Films that contain sulfur and their mean nearest-neighbour distance and band gap

This table gives mean nearest-neighbour distance and band gap for 9 films that contain sulfur. The values are not measured. They were calculated with PBE, using GPAW 26.7.0.

<table>
<tr><th>crystal</th><th>crystal structure</th><th>film</th><th>mean nearest-neighbour distance (Å)</th><th>band gap (eV)</th></tr>
<tr><td>ZnS(110)</td><td>zinc blende</td><td>15.4 Å</td><td>2.32</td><td>2.22</td></tr>
<tr><td>YPbPS(110)</td><td>P4/mmm</td><td>11.6 Å</td><td>2.81</td><td>0.00</td></tr>
<tr><td>CuInS2(11-20)</td><td>P3m1</td><td>3.9 Å</td><td>2.30</td><td>1.07</td></tr>
<tr><td>LiScS2(11-20)</td><td>R-3m</td><td>3.7 Å</td><td>2.40</td><td>2.90</td></tr>
<tr><td>In2S3(10-11)</td><td>R-3c</td><td>8.2 Å</td><td>2.57</td><td>1.45</td></tr>
<tr><td>LiGaS2(110)</td><td>I-42d</td><td>4.0 Å</td><td>2.36</td><td>3.11</td></tr>
<tr><td>MnS2(001)</td><td>Pa-3</td><td>8.3 Å</td><td>2.25</td><td>0.00</td></tr>
<tr><td>TaS(11-20)</td><td>WC type</td><td>9.8 Å</td><td>2.50</td><td>0.00</td></tr>
<tr><td>GaInS3(010)</td><td>Cm</td><td>5.7 Å</td><td>2.35</td><td>1.31</td></tr>
</table>

There is no clear trend linking the band gap to the mean nearest-neighbour distance in this set of crystals.